Each of the 8 films that contain iodine below is given with its mean nearest-neighbour distance and minimum direct gap. These were calculated with PBEsol in VASP.

| crystal | crystal structure | film | mean nearest-neighbour distance (Å) | minimum direct gap (eV) |
|---|---|---|---|---|
| Ca2IN(11-20) | R-3m | 5.6 Å | 2.525 | 0.74 |
| MgScSe2I(100) | I-4m2 | 8.5 Å | 2.635 | 0.79 |
| AgBiPI(11-20) | R3m | 8.1 Å | 2.540 | 1.03 |
| InI(010) | Cmcm | 6.2 Å | 3.184 | 1.98 |
| Zn2PI(11-20) | P3m1 | 6.1 Å | 2.357 | 2.12 |
| NaI(110) | rock salt | 9.0 Å | 3.090 | 3.28 |
| CsI(110) | – | 10 Å, Cs at the surface | 3.856 | 3.34 |
| Li3ICl2(110) | I4/mmm | 11.0 Å | 2.511 | 4.92 |

The minimum direct gap is largest for Li3ICl2(110) (4.92 eV) and smallest for Ca2IN(11-20) (0.74 eV). The minimum direct gap does not follow the mean nearest-neighbour distance in any clear way. For mean nearest-neighbour distance, Ca2IN(11-20) and Li3ICl2(110) are close, at 2.525 Å and 2.511 Å. For minimum direct gap they are far apart, at 0.74 eV and 4.92 eV.